## Crystals of three elements: formation energy, volume per atom and effective electron mass

Below are formation energy, volume per atom and effective electron mass for 9 crystals of three elements. They come from calculations with PW91, carried out in GPAW.

| crystal | structure | formation energy (eV/atom) | volume per atom (Å³) | electron mass (mₑ) |
|---|---|---|---|---|
| BaSrF4 | P4/mmm | −3.9177 | 18.5 | 0.541 |
| SrPbF4 | R-3m | −3.1727 | 17.2 | 0.619 |
| ZrSiC2 | P6_3mc | −0.0600 | 13.5 | 0.235 |
| MgSnN2 | I-42d | −0.3590 | 14.2 | 0.132 |
| BaSrF4 | R-3m | −3.9180 | 18.5 | 0.502 |
| HfSiC2 | P6_3mc | −0.0823 | 13.4 | 0.334 |
| Na4H3F | Pm-3m | −0.8424 | 13.6 | 0.477 |
| NaTaO3 | R-3 | −2.6806 | 13.3 | 2.236 |
| K5AgS3 | P-62m | −0.8534 | 33.4 | 0.321 |

The largest effective electron mass in the table belongs to NaTaO3 (2.236 mₑ), the smallest to MgSnN2 (0.132 mₑ). On the whole, the formation energy falls as the effective electron mass rises: where the effective electron mass is larger, the formation energy is mostly lower. The tendency does not hold for NaTaO3 and BaSrF4 (R-3m). Although NaTaO3 has the larger effective electron mass, 2.236 mₑ compared with 0.502 mₑ, its formation energy of −2.6806 eV/atom is higher than the −3.9180 eV/atom of BaSrF4 (R-3m). Measured volumes are usually slightly smaller than those from PW91, so the calculated densities tend to be slightly too low.